## Computed values for point defects in crystals that contain tellurium: gap between filled and empty levels and defect formation energy

Calculated gap between filled and empty levels and defect formation energy are given for 11 point defects in crystals that contain tellurium. The calculations were done with r2SCAN in GPAW 26.7.0.

```
crystal      crystal structure                                                       defect  gap between filled and empty levels (eV)  defect formation energy (eV)
ZnHg2Te3                    Cm                   Zn vacancy (site 1 of 2), cell of 23 atoms                                     0.000                          2.16
Ge4SnTe4S                  R3m                   Te vacancy (site 4 of 4), cell of 29 atoms                                     0.000                          2.54
Cd6TeSe5                    Cm                   Se vacancy (site 5 of 5), cell of 23 atoms                                     1.108                          3.18
ZnCd5Te3Se3                 Cm  Se-on-Te antisite (next to 3 Cd and 1 Zn), cell of 36 atoms                                     0.864                         -0.43
KInTe2                  I4/mcm                                 Te vacancy, cell of 31 atoms                                     1.083                          2.22
As2Te3                       –                   Te-on-As antisite, sheet, cell of 30 atoms                                     0.733                          0.84
SrHfSb2Te2                P4mm                          Hf-on-Sb antisite, cell of 24 atoms                                     0.000                         -0.04
Cd2TeSe                  P-4m2                                 Te vacancy, cell of 31 atoms                                     1.260                          2.68
Zn2TeSe                    R3m                                 Se vacancy, cell of 27 atoms                                     1.537                          3.68
Pb4Te2SeS                 Pmm2             S-on-Te antisite (site 1 of 2), cell of 32 atoms                                     0.635                         -0.29
MgCd4Te2Se3                 Cm                  Te vacancy (next to 4 Cd), cell of 29 atoms                                     1.614                          2.74
```

Of these crystals, 6 contain selenium. Their mean gap between filled and empty levels is 1.170 eV. For the others, it is 0.363 eV. The defect formation energy and the gap between filled and empty levels tend to rise together. A higher defect formation energy is mostly found with a larger gap between filled and empty levels. The Zn vacancy in ZnHg2Te3 is an exception. Its defect formation energy is higher than that of the Se-on-Te antisite in ZnCd5Te3Se3 (2.16 eV against -0.43 eV). Yet its gap between filled and empty levels, 0.000 eV, is smaller than that of the Se-on-Te antisite in ZnCd5Te3Se3, 0.864 eV.

The defects carry no charge. Energies are stated for exchange of atoms with the pure elements.